Crystals that contain zirconium: density and mean nearest-neighbour distance

The values of density and mean nearest-neighbour distance in the table come from PET-MAD-S 1.6 calculations in UPET on 16 crystals that contain zirconium. The formula alone fixes the mean atomic mass, so the calculations do not affect it.

```
crystal     structure  mean atomic mass (u)  density (g/cm³)  mean nearest-neighbour distance (Å)
Sr2ZrNbO6      P4/mmm                 45.54             5.51                                 2.20
ZrCu2P2         P-3m1                 56.05             6.03                                 2.38
ZrRuSi         P2_1/m                 73.46             7.61                                 2.54
Zr3CN2         I4/mmm                 52.28             6.96                                 2.30
Zr2TiNbSi4         Pm                 54.45             5.54                                 2.53
Rb2ZrF6         P-3m1                 41.79             4.04                                 2.21
ZrHfC2           R-3m                 73.43             9.50                                 2.34
SrZrN2           R-3m                 51.71             5.91                                 2.37
NaLaZr2O6       Fm-3m                 44.03             5.24                                 2.23
ZrNbB4           Pmmm                 37.90             6.45                                 2.03
ZrTi5N6          C2/m                 34.55             5.72                                 2.10
Zr2HfN2          P2/m                 77.79             8.95                                 2.28
Zr3HfO8          Pmmm                 48.35             7.37                                 2.19
Zr4HfCN4         Imm2                 61.14             8.28                                 2.28
Li2ZrO3          C2/c                 25.52             4.18                                 2.07
ZrTaSiC           R3m                 78.07             8.67                                 2.35
```

ZrHfC2 shows the highest density in the table (9.50 g/cm³), while Rb2ZrF6 shows the lowest (4.04 g/cm³). Where the mean atomic mass is higher, the density is usually higher too.

An exception is Zr2TiNbSi4, whose mean atomic mass of 54.45 u is higher than that of ZrNbB4 (37.90 u), while its density, 5.54 g/cm³, is lower than that of ZrNbB4, 6.45 g/cm³. Although the atoms of Zr2TiNbSi4 are heavier than those of ZrNbB4, Zr2TiNbSi4 has the lower density. Density is mean atomic mass over volume per atom, and the volume per atom of Zr2TiNbSi4 (16.320 Å³) exceeds that of ZrNbB4 (9.755 Å³).